**Maximum atomic spin moments calculated for crystals of space group I4/mmm**

The maximum atomic spin moments of 12 crystals of space group I4/mmm, calculated at the LDA level with GPAW, are listed in the table. Prior to these calculations, all structures were relaxed with PBE. Unlike the other quantities, the mean atomic mass is fixed by the chemical formula and requires no calculation.

| crystal | mean atomic mass (u) | max. spin moment of an atom (μB) |
|---|---|---|
| Li2MnCl4 | 30.1 | 4.21 |
| ScMn5Sn2C2 | 58.1 | 2.60 |
| LaMn2Ge2 | 78.8 | 1.97 |
| CoNi2Pd | 70.7 | 1.82 |
| Mn | 54.9 | 1.32 |
| Ni2PdPt | 104.7 | 0.75 |
| CaCo2As2 | 61.6 | 0.60 |
| CeCu2Ge2 | 82.5 | 0.54 |
| SrCo2As2 | 71.1 | 0.46 |
| Ru2Ge3 | 84.0 | 0.35 |
| SrCo2P2 | 53.5 | 0.33 |
| Sr2RhO4 | 48.9 | 0.00 |

The largest maximum atomic spin moment is found for Li2MnCl4 (4.21 μB), the smallest for Sr2RhO4 (0.00 μB). For the crystals considered here, mean atomic mass and maximum atomic spin moment vary largely independently of each other. The mean maximum atomic spin moment is 2.52 μB for the 4 members that contain manganese and 0.61 μB for the remainder of the set.